### Crystals of two elements and their density and volume per atom

This page gathers density and volume per atom for 11 crystals of two elements. None of these numbers are measured. They come from CHGNet 0.3.0 calculations run in the chgnet package. Unlike the other columns, the mean atomic mass is taken from the formula and not from the calculations.

| crystal | structure | density (g/cm³) | volume per atom (Å³) | mean atomic mass (u) |
|---|---|---|---|---|
| Ge3N4 | P31c | 5.1 | 12.740 | 39 |
| WSn2 | P6_222 | 11.5 | 20.362 | 140 |
| Ta2O5 | Cmmm | 7.4 | 14.140 | 63 |
| Cs3Rb | Fm-3m | 1.9 | 105.994 | 121 |
| CO2 | P3_121 | 3.3 | 7.388 | 15 |
| Ga2S3 | R-3c | 4.1 | 19.182 | 47 |
| Al3Co | Cu3Au type | 4.2 | 13.714 | 35 |
| LaBi | rock salt | 7.9 | 36.386 | 174 |
| Al12Mo | Im-3 | 3.2 | 16.607 | 32 |
| VRu | CsCl type | 9.2 | 13.676 | 76 |
| SiGe | Pmma | 3.8 | 22.039 | 50 |

The largest volume per atom in the table belongs to Cs3Rb (105.994 Å³). The smallest volume per atom belongs to CO2 (7.388 Å³). Crystals with a higher mean atomic mass tend to have a larger volume per atom as well, though not in every case. Not every pair follows this. For VRu the mean atomic mass is 76 u and the volume per atom is 13.676 Å³. For Ga2S3 they are 47 u and 19.182 Å³. So the higher mean atomic mass here comes with the smaller volume per atom.